## Effective electron mass and band gap computed for crystals of space group Imm2 that contain sulfur

For 6 crystals of space group Imm2 that contain sulfur we compute the effective electron mass and band gap with LDA, using GPAW 26.7.0, and collect the results in the table below. The crystal structures used here come from an earlier relaxation with r2SCAN.

```
crystal     electron mass (mₑ)  band gap (eV)
MgZn2Hg2S5               0.117           0.87
Zn2CdHg2S5               0.065           0.42
BeCd2SeS2                0.149           1.32
ZnCd2SeS2                0.088           0.82
Zn2BeSe2S                0.153           1.87
MgCd2SeS2                0.139           1.29
```

For the effective electron mass, Zn2BeSe2S marks the upper end of the table at 0.153 mₑ, and Zn2CdHg2S5 marks the lower end at 0.065 mₑ. The effective electron mass and the band gap rank the crystals identically, with no exception.